**Crystals that contain yttrium: calculated Poisson's ratio and longitudinal speed of sound**

The following table summarizes calculated Poisson's ratio and longitudinal speed of sound for 12 crystals that contain yttrium. The calculations employed PET-OMAD-S as implemented in UPET. The mean atomic mass listed in the table is derived from the composition rather than from the calculations.

<table>
<tr><th>crystal</th><th>structure</th><th>Poisson's ratio</th><th>mean atomic mass (u)</th><th>longitudinal speed of sound (km/s)</th></tr>
<tr><td>YScGaAu</td><td>P-43m</td><td>0.3506</td><td>100</td><td>3.844</td></tr>
<tr><td>Li2YSbSe4</td><td>P2/m</td><td>0.2398</td><td>68</td><td>3.866</td></tr>
<tr><td>CsYS2</td><td>R-3m</td><td>0.2515</td><td>71</td><td>4.324</td></tr>
<tr><td>LiYAuP2</td><td>Pmmm</td><td>0.3232</td><td>71</td><td>4.502</td></tr>
<tr><td>Y3Sc2InAs6</td><td>P3m1</td><td>0.2786</td><td>77</td><td>4.822</td></tr>
<tr><td>Y2SbP</td><td>P4/mmm</td><td>0.2553</td><td>83</td><td>4.964</td></tr>
<tr><td>YCo2Si2</td><td>I4/mmm</td><td>0.2266</td><td>53</td><td>6.758</td></tr>
<tr><td>YSc2InN4</td><td>R-3m</td><td>0.2357</td><td>44</td><td>7.452</td></tr>
<tr><td>YAl2GaN4</td><td>C2/m</td><td>0.2435</td><td>34</td><td>8.082</td></tr>
<tr><td>YScAlN3</td><td>P3m1</td><td>0.2498</td><td>34</td><td>8.396</td></tr>
<tr><td>YVB4</td><td>Pmmm</td><td>0.1971</td><td>31</td><td>8.606</td></tr>
<tr><td>YSc2N3</td><td>P2_1/m</td><td>0.1977</td><td>37</td><td>8.642</td></tr>
</table>

The data indicate an inverse tendency: where the mean atomic mass is higher, the longitudinal speed of sound is mostly lower. This tendency is not without exceptions. Although Y2SbP has the higher mean atomic mass (83 u against 68 u for Li2YSbSe4), its longitudinal speed of sound of 4.964 km/s is higher than that of Li2YSbSe4, 3.866 km/s. The longitudinal speed of sound ranges from 3.844 km/s for YScGaAu to 8.642 km/s for YSc2N3.